Each row of the table is one of 6 crystals that contain tantalum. The columns give mean nearest-neighbour distance and effective electron mass, calculated with r2SCAN and the unnamed program.

```
crystal	structure	mean nearest-neighbour distance (Å)	electron mass (mₑ)
K2TaSbO6	Fm-3m	2.15	0.361
LuMg2TaO6	P4/mmm	2.11	0.275
NaTaO3	R3c	2.03	0.580
TaCuO3	R-3c	2.00	0.604
TaGaO4	P2/c	1.93	0.924
TaNb2BiO10	Amm2	1.89	1.074
```

Compare any two crystals in the table. In most cases, the one with the larger effective electron mass has the smaller mean nearest-neighbour distance. K2TaSbO6 and LuMg2TaO6 run against this tendency. Although K2TaSbO6 has the larger effective electron mass (0.361 mₑ, compared with 0.275 mₑ for LuMg2TaO6), its mean nearest-neighbour distance of 2.15 Å is larger than the 2.11 Å of LuMg2TaO6. For K2TaSbO6 the mean nearest-neighbour distance is 2.15 Å, the largest value in the table. For TaNb2BiO10 it is 1.89 Å, the smallest value.